The table below lists the volume per atom, effective electron mass, density and minimum direct gap of 10 crystals that contain germanium, all calculated with r2SCAN in VASP 6.6.1.

| crystal | volume per atom (Å³) | electron mass (mₑ) | density (g/cm³) | minimum direct gap (eV) |
|---|---|---|---|---|
| Ge4SnTe2Se3 (I4mm) | 25.89 | 0.18 | 5.780 | 0.513 |
| CsGeI2Br (Pmmm) | 39.40 | 0.21 | 4.546 | 2.016 |
| MgZnGe2O6 (C2/c) | 11.03 | 0.33 | 4.980 | 3.278 |
| Cs2GeH6 (Fm-3m) | 17.70 | 0.42 | 3.590 | 2.369 |
| GeO2 (P4_12_12) | 14.69 | 0.44 | 3.944 | 4.135 |
| Si5GeC6 (P3m1) | 10.59 | 0.45 | 3.727 | 3.538 |
| Y2Ge2O7 (C2/m) | 14.13 | 0.45 | 4.648 | 4.695 |
| Sc2ZnGeO6 (P-6m2) | 11.37 | 0.55 | 4.732 | 0.542 |
| ZrSi3Ge2N8 (Pm) | 12.05 | 0.61 | 4.259 | 2.908 |
| TiGeO4 (P-42_1m) | 9.91 | 1.49 | 5.152 | 1.966 |

Where the effective electron mass is larger, the volume per atom is mostly smaller, though not in every case. It does not hold for Y2Ge2O7 against MgZnGe2O6: effective electron mass 0.45 mₑ against 0.33 mₑ, but volume per atom 14.13 Å³ against 11.03 Å³, so the volume per atom of Y2Ge2O7 is larger. For effective electron mass, the extremes are TiGeO4 at 1.49 mₑ and Ge4SnTe2Se3 at 0.18 mₑ, the former being the largest and the latter the smallest in the set.